**Table of band gap and net spin moment per atom for sheets that contain nickel**

For 10 sheets that contain nickel, the band gap and net spin moment per atom were calculated with PBE using CP2K, and the results are given in the following table. Before these calculations, the structures had been relaxed using PBEsol.

```
crystal	band gap (eV)	net moment per atom (μB)
NiCl2O8	1.8	0.182
NiI2O8	1.2	0.182
MnNiCl4	0.7	1.167
NiHgCl4	1.5	0.333
NiICl	0.3	0.667
CrNiO4	0.0	0.333
MgNiCl4	1.5	0.333
NiPd5Br2	0.0	0.000
CdNiCl4	1.6	0.333
NiIBr	0.4	0.666
```

For the 6 crystals in the table that contain chlorine, the band gap averaged 1.2 eV. The remaining crystals averaged 0.4 eV. No clear relation between the band gap and the net spin moment per atom was apparent in this table.